For 14 crystals of space group P-4m2, the table gives the density, lattice parameter a and band gap. These are calculated values, obtained with rVV10 in VASP 6.6.1. We include the mean atomic mass for reference. It comes from the chemical formula, not from the calculations.

```
crystal   mean atomic mass (u)  density (g/cm³)  a (Å)  band gap (eV)
TaW7                       183            17.91   5.14            0.0
RuW7                       173            17.44   5.09            0.0
W7Mo                       173            17.13   5.13            0.0
NbW7                       172            16.85   5.15            0.0
Pb2SeO                     127             8.44   4.91            0.0
HfSnN2F2                    61             8.13   3.68            1.4
TaSiGe2                     89             6.00   4.00            0.0
HfSiGe2                     88             5.65   4.07            0.0
CdCoSe2                     82             5.60   4.34            0.0
ZnCoSe2                     71             5.36   4.03            0.4
SiGe2Sn                     73             4.63   4.18            0.0
Zn2SeS                      60             4.55   3.97            1.2
GaInP2                      62             4.30   4.06            0.5
GaAlAs2                     62             4.25   4.09            0.6
```

- The lattice parameter a is largest for NbW7, at 5.15 Å, and smallest for HfSnN2F2, at 3.68 Å.
- There is a tendency for the lattice parameter a and the mean atomic mass to rise together: crystals with a larger lattice parameter a usually have a higher mean atomic mass.
- GaAlAs2 and TaSiGe2 go against the tendency. Although the lattice parameter a of GaAlAs2 is larger (4.09 Å versus 4.00 Å), its mean atomic mass is lower than that of TaSiGe2 (62 u versus 89 u).
- Splitting the table in two, we find a mean lattice parameter a of 5.13 Å for the 4 crystals that contain tungsten and of 4.13 Å for the rest.